### Computed band gap, density and volume per atom for crystals of space group P2_1/c

Below are 12 crystals of space group P2_1/c, each with its band gap, density and volume per atom as calculated with HSE06+D3 in VASP. Some of the crystals here exist only on paper, and calculations like these do not tell which of them can be made.

| crystal | band gap (eV) | density (g/cm³) | volume per atom (Å³) |
|---|---|---|---|
| SnS2 | 3.05 | 3.447 | 29.360 |
| P2Se3 | 2.79 | 3.719 | 26.689 |
| GeS2 | 3.70 | 2.962 | 25.550 |
| SiS2 | 4.32 | 2.138 | 23.877 |
| C5Cl4 | 3.08 | 1.926 | 19.336 |
| HC5SIO | 2.01 | 2.523 | 17.260 |
| GeH3F | 7.08 | 2.295 | 13.695 |
| HgH6C2 | 5.34 | 3.787 | 11.239 |
| H2C4NO | 4.16 | 1.540 | 10.791 |
| H3C5 | 3.29 | 1.396 | 9.382 |
| H3CF | 8.96 | 1.240 | 9.118 |
| H4CN2O | 6.31 | 1.398 | 8.916 |

- H4CN2O marks the lower end of the volume per atom values with 8.916 Å³, and SnS2 the upper end with 29.360 Å³.
- Where the volume per atom is larger, the density is mostly higher too.
- Counter to this tendency, the density of SiS2 (2.138 g/cm³) is lower than that of HgH6C2 (3.787 g/cm³), even though the volume per atom of SiS2 is larger (23.877 Å³ vs 11.239 Å³).
- The density depends on two quantities only: the mean atomic mass and the volume per atom. Their quotient, in u per Å³, times 1.6605 yields g/cm³.
- The 7 crystals that contain hydrogen have a mean volume per atom of 11.486 Å³, the others a mean of 24.962 Å³.
- Replacing one element by the next heavier one in its group raises the volume per atom at each step: SiS2 23.877 Å³, GeS2 25.550 Å³, SnS2 29.360 Å³.